The elastic constant C12, volume per atom and elastic constant C44 given below for 8 crystals with the bcc structure were obtained from PBE calculations performed with GPAW 26.7.0.

| crystal | C12 (GPa) | volume per atom (Å³) | C44 (GPa) |
|---|---|---|---|
| Co | 223.00 | 11.1 | 140.91 |
| Cr | 144.22 | 11.6 | 102.26 |
| Pd | 174.29 | 15.4 | 94.50 |
| Sc | 53.16 | 24.8 | 32.01 |
| Mg | 36.46 | 22.7 | 30.80 |
| V | 140.24 | 13.6 | 27.57 |
| Ba | 7.35 | 63.5 | 10.42 |
| Tl | 25.31 | 31.0 | 9.84 |

The volume per atom ranges from 11.1 Å³ for Co to 63.5 Å³ for Ba. As a rule, though not in every case, the volume per atom is smaller for crystals whose elastic constant C12 is higher. The trend does not hold for Pd and Cr. The elastic constant C12 is higher for Pd (174.29 GPa) than for Cr (144.22 GPa), but the volume per atom of Pd, 15.4 Å³, is larger than the 11.6 Å³ of Cr. As is typical of PBE, the calculated volumes are expected to be a little too large and the densities correspondingly a little too low.